### Calculated ionisation energy, electron affinity and surface energy of films that contain oxygen

Listed below are the ionisation energy, electron affinity and surface energy of 14 films that contain oxygen. All values were calculated with PBE in Quantum ESPRESSO 7.5.

```
crystal	crystal structure	film	ionisation energy (eV)	electron affinity (eV)	surface energy (J/m²)
LiPbIO(010)	C2/m	8.1 Å	5.360	2.66	0.19
K2Si2Pb2O7(10-10)	P-3	14.9 Å	4.679	1.57	0.44
LaNbO4(001)	I4_1/a	14.7 Å	6.916	2.96	0.62
HfGeO4(100)	I-4m2	3.9 Å	7.819	4.73	0.72
Mg3ZnO4(100)	I4/mmm	10.7 Å	4.775	2.47	0.80
AlAgO2(11-20)	R-3m	5.8 Å	5.353	3.88	1.01
CdSnO3(001)	Pnma	8.3 Å	6.600	5.94	1.01
SrZrO3(100)	Pnma	8.8 Å	5.759	2.20	1.09
Li2NbSbO6(11-20)	R-3	7.8 Å	7.023	4.97	1.14
ScGaO3(001)	C2/m	11.7 Å	6.574	4.08	1.38
LaScAl2O6(100)	Imm2	8.0 Å	6.226	3.23	1.45
Si2N2O(110)	Cmc2_1	4.7 Å	6.765	3.44	1.75
TiO2(001)	rutile	4.5 Å	5.435	4.06	1.88
GeO2(001)	rutile	7.3 Å	7.082	6.62	2.06
```

The ionisation energy is highest for HfGeO4(100) (7.819 eV) and lowest for K2Si2Pb2O7(10-10) (4.679 eV). Crystals with a higher ionisation energy tend to have a larger electron affinity. Against this tendency, LaNbO4(001) has a higher ionisation energy than TiO2(001) (6.916 eV and 5.435 eV) and still a smaller electron affinity (2.96 eV and 4.06 eV).